The data cover 8 crystals of three elements. Their static permittivity and mean nearest-neighbour distance were computed in Quantum ESPRESSO at the PBE level.

| crystal | structure | static relative permittivity | mean nearest-neighbour distance (Å) |
|---|---|---|---|
| Rb2SnF6 | P-3m1 | 9 | 2.2314 |
| NaBeAs | half-Heusler | 13 | 2.5362 |
| LiBC | P6_3/mmc | 17 | 1.8457 |
| Si2GeO6 | C2 | 5 | 1.6453 |
| ScBO3 | R-3c | 15 | 1.5380 |
| AgNO3 | R3m | 11 | 1.5489 |
| Mg3PbF8 | Pm-3m | 30 | 2.2654 |
| ScAl3N4 | P-43m | 10 | 1.9461 |

The largest value of the mean nearest-neighbour distance is 2.5362 Å, for NaBeAs. The smallest is 1.5380 Å, for ScBO3. The mean nearest-neighbour distance varies without a clear pattern when the crystals are compared by static permittivity.